Survey of aluminium vacancies with respect to outward shift of the neighbours and maximum shift of a host atom

The following table contains 12 aluminium vacancies. For each, the outward shift of the neighbours and maximum shift of a host atom were computed with MACE-MPA-0 in MACE 0.3.16.

| crystal | crystal structure | defect | mean outward shift of neighbours (Å) | max. shift of a host atom (Å) |
|---|---|---|---|---|
| TiTaAl4 | Imma | Al vacancy (site 1 of 4), cell of 23 atoms | 0.0 | 0.108 |
| Al2CuIr | Cmme | Al vacancy (12-fold site), cell of 31 atoms | -0.1 | 0.250 |
| AlInSbAs | Pmm2 | Al vacancy, cell of 31 atoms | -0.2 | 0.335 |
| Ta2NbAl12W | Pmmm | Al vacancy (site 5 of 6), cell of 31 atoms | 0.0 | 0.058 |
| Mg3Al2N4 | C2/c | Al vacancy, cell of 35 atoms | 0.2 | 1.819 |
| Sr5Al9 | R-3m | Al vacancy (11-fold site), cell of 27 atoms | 0.0 | 0.162 |
| Al3Ga4As7 | R3m | Al vacancy (site 1 of 3), cell of 41 atoms | -0.2 | 0.326 |
| Al2InSb3 | P3m1 | Al vacancy (site 2 of 2), cell of 23 atoms | -0.2 | 0.226 |
| SrCaAl2O6 | P4/mmm | Al vacancy, cell of 29 atoms | 0.3 | 0.906 |
| Al5Ag2 | R-3m | Al vacancy (site 1 of 3), cell of 27 atoms | 0.0 | 0.079 |
| Al12W | Im-3 | Al vacancy, cell of 25 atoms | 0.0 | 0.169 |
| ZnAl6Pd | Pmmm | Al vacancy (site 1 of 3), cell of 31 atoms | 0.0 | 0.075 |

The maximum shift of a host atom and the outward shift of the neighbours do not appear to be related in any systematic way here. At the two ends of the range in maximum shift of a host atom are the Al vacancy in Ta2NbAl12W, with 0.058 Å, and the Al vacancy in Mg3Al2N4, with 1.819 Å.